Table of distance to the site's neighbours and change in volume per atom for point defects in crystals that contain bismuth

For 15 point defects in crystals that contain bismuth, I calculated the distance to the site's neighbours and change in volume per atom with MACE-MPA-0 in MACE 0.3.16, and the results are in the table below.

| crystal | crystal structure | defect | mean distance to neighbours (Å) | change in volume (%) |
|---|---|---|---|---|
| Si3Bi2O9 | P6_3/m | S-doped, cell of 28 atoms | 2.13 | 3.888 |
| AlFeBi2O6 | R3 | Cd-doped, cell of 40 atoms | 2.28 | 3.156 |
| La3GdPt4Bi4 | P-43m | Ga-doped, cell of 24 atoms | 3.06 | 1.259 |
| Al4Bi2O9 | Pbam | F-doped, cell of 30 atoms | 1.91 | 1.087 |
| AlAg6Bi | Pmm2 | Mg-doped, cell of 32 atoms | 2.99 | 0.629 |
| GaPt6Bi | P4/mmm | Ge-doped, cell of 32 atoms | 2.80 | 0.453 |
| Th5Bi3 | P6_3/mcm | Sr-doped, cell of 32 atoms | 3.36 | 0.414 |
| Sr4Bi3 | I-43d | 16.7% In | 3.65 | 0.309 |
| Mn2BiSb | P-6m2 | 25% Pb | 2.86 | 0.069 |
| ZrCoBi | half-Heusler | 12.5% Fe | 2.66 | 0.001 |
| BiVO4 | I4_1/amd | Cd-doped, cell of 36 atoms | 2.50 | -0.671 |
| Ba10Al10InBi | Pmm2 | 5% Y | 3.94 | -0.802 |
| LaBi2BrO4 | P4/mmm | 12.5% Sn | 2.10 | -1.628 |
| NaBiO3 | R-3 | Li-doped, cell of 30 atoms | 2.44 | -1.688 |
| ScFeBi2O6 | R3 | Ti-doped, cell of 30 atoms | 2.03 | -3.163 |

As far as this table goes, knowing the change in volume per atom tells you little about the distance to the site's neighbours. Ba10Al10InBi with 5% Y has the largest distance to the site's neighbours in the table, at 3.94 Å, and F-doped Al4Bi2O9 the smallest, at 1.91 Å.